This table gives effective electron mass and band gap for 10 sheets that contain selenium. None of these values are measured. They come from PBE+D3(BJ) calculations carried out in the unnamed plane-wave code.

```
crystal              form  electron mass (mₑ)  band gap (eV)
Ga2SeS           2 layers                0.19           1.74
In2Se3           2 layers                0.16           0.86
Bi3SbTe3Se3      2 layers                0.10           0.45
GeSnSe3S     single layer                0.37           0.31
In4TeSe2S        2 layers                0.17           0.96
InBiSe3          3 layers                0.34           0.56
SiSeS        single layer                0.25           0.64
Ga2TeSe      single layer                0.16           1.25
In2TeSe      single layer                0.18           1.16
ZnCd3Se4     single layer                0.34           2.05
```

The band gap ranges from 0.31 eV for GeSnSe3S to 2.05 eV for ZnCd3Se4. The band gap and the effective electron mass do not appear to be related in any clear way for these crystals.